**Comparing oxygen interstitials in crystals that contain nitrogen by maximum shift of a host atom, density of states near the Fermi level and defect formation energy**

The table below lists the maximum shift of a host atom, density of states near the Fermi level and defect formation energy of 11 oxygen interstitials in crystals that contain nitrogen. All values were calculated with PBEsol in VASP 6.6.1.

```
crystal   crystal structure                            defect  max. shift of a host atom (Å)  DOS within 0.4 eV of the Fermi level (states/eV per atom)  defect formation energy (eV)
WN                  WC type  O interstitial, cell of 37 atoms                            0.5                                                       0.43                          3.49
AlGa2PN2               P3m1  O interstitial, cell of 37 atoms                            0.5                                                       0.09                         -1.49
WMoN2              P6_3/mmc  O interstitial, cell of 33 atoms                            0.4                                                       0.34                          2.74
Hf5C4N                 R-3m  O interstitial, cell of 31 atoms                            0.2                                                       0.17                          0.92
HfNbN2                P-6m2  O interstitial, cell of 37 atoms                            0.2                                                       0.30                         -0.05
Hf5CN4                 R-3m  O interstitial, cell of 31 atoms                            0.3                                                       0.22                         -0.52
HfTi3N4               Pm-3m  O interstitial, cell of 33 atoms                            0.5                                                       0.40                          1.20
HfN               NiAs type  O interstitial, cell of 37 atoms                            0.3                                                       0.23                         -0.62
Ti7WN8                P-3m1  O interstitial, cell of 33 atoms                            0.8                                                       0.46                          1.35
TaN               NiAs type  O interstitial, cell of 37 atoms                            0.8                                                       0.29                          1.79
HfNbCN                  R3m  O interstitial, cell of 29 atoms                            0.3                                                       0.30                          0.35
```

In this table, a higher defect formation energy mostly goes along with a higher density of states near the Fermi level. This does not hold for the O interstitial in WMoN2 and the O interstitial in Ti7WN8. Although the O interstitial in WMoN2 has the higher defect formation energy of the two (2.74 eV against 1.35 eV), its density of states near the Fermi level is lower, at 0.34 states/eV per atom against 0.46 states/eV per atom.

A further exception concerns the O interstitial in Hf5C4N and the O interstitial in HfNbN2. The O interstitial in Hf5C4N has the higher defect formation energy of the two (0.92 eV against -0.05 eV), yet its density of states near the Fermi level of 0.17 states/eV per atom is lower than the 0.30 states/eV per atom of the O interstitial in HfNbN2. The highest defect formation energy in the table belongs to the O interstitial in WN (3.49 eV), and the lowest to the O interstitial in AlGa2PN2 (-1.49 eV). If only the 3 crystals that contain tungsten are considered, the mean defect formation energy is 2.53 eV. The remaining crystals give a mean of 0.20 eV. The defects are neutral, and their energies are for atoms exchanged with the pure elements.